# Computed maximum shift of a host atom and outward shift of the neighbours for bismuth vacancies

For 9 bismuth vacancies, we calculated maximum shift of a host atom and outward shift of the neighbours with SevenNet-0+D3(BJ) in SevenNet. The results are in the table.

<table>
<tr><th>crystal</th><th>crystal structure</th><th>defect</th><th>max. shift of a host atom (Å)</th><th>mean outward shift of neighbours (Å)</th></tr>
<tr><td>BiSbTe3</td><td>Cm</td><td>Bi vacancy (site 2 of 3), cell of 39 atoms</td><td>0.237</td><td>-0.06</td></tr>
<tr><td>AlBiO3</td><td>R3c</td><td>Bi vacancy, cell of 39 atoms</td><td>0.234</td><td>0.12</td></tr>
<tr><td>SrBi2O6</td><td>P-31m</td><td>Bi vacancy, cell of 26 atoms</td><td>1.130</td><td>0.16</td></tr>
<tr><td>Li3Bi</td><td>P6_3/mmc</td><td>Bi vacancy, cell of 23 atoms</td><td>0.408</td><td>0.06</td></tr>
<tr><td>BiSe</td><td>P-3m1</td><td>Bi vacancy (site 3 of 3), cell of 35 atoms</td><td>0.166</td><td>0.11</td></tr>
<tr><td>BiSCl</td><td>Pnma</td><td>Bi vacancy, cell of 23 atoms</td><td>1.750</td><td>-0.40</td></tr>
<tr><td>Bi2Te3</td><td>R-3m</td><td>Bi vacancy, +1% biaxial strain in the (0001) plane, cell of 34 atoms</td><td>0.153</td><td>0.00</td></tr>
<tr><td>Bi3SbTe5S</td><td>Cm</td><td>Bi vacancy (site 3 of 3), cell of 29 atoms</td><td>0.258</td><td>0.04</td></tr>
<tr><td>BiTe</td><td>P-3m1</td><td>Bi vacancy (site 3 of 3), cell of 35 atoms</td><td>0.185</td><td>0.14</td></tr>
</table>

The maximum shift of a host atom and the outward shift of the neighbours show no clear relation in this table.